# Crystals that contain cadmium: mean nearest-neighbour distance and band gap

Each of the 10 crystals that contain cadmium in the table has its mean nearest-neighbour distance and band gap listed, as calculated with revPBE in GPAW 26.7.0.

```
crystal             mean nearest-neighbour distance (Å)  band gap (eV)
CdO (zinc blende)                                  2.24          0.000
CdSe (zinc blende)                                 2.70          0.567
CdO (rock salt)                                    2.40          0.000
ZnCdTe2 (P-4m2)                                    2.76          0.753
Al2CdS4 (spinel)                                   2.47          2.442
Cd2TeSe (P3m1)                                     2.75          0.266
Cd2TeSe (P-4m2)                                    2.77          0.475
SrCaCd2 (Heusler)                                  3.48          0.000
CaCd2As2 (P-3m1)                                   2.83          0.205
Cd2TeSe (R3m)                                      2.75          0.261
```

Of all entries, SrCaCd2 has the largest mean nearest-neighbour distance (3.48 Å) and CdO (zinc blende) the smallest mean nearest-neighbour distance (2.24 Å). We see no clear relation between the band gap and the mean nearest-neighbour distance here.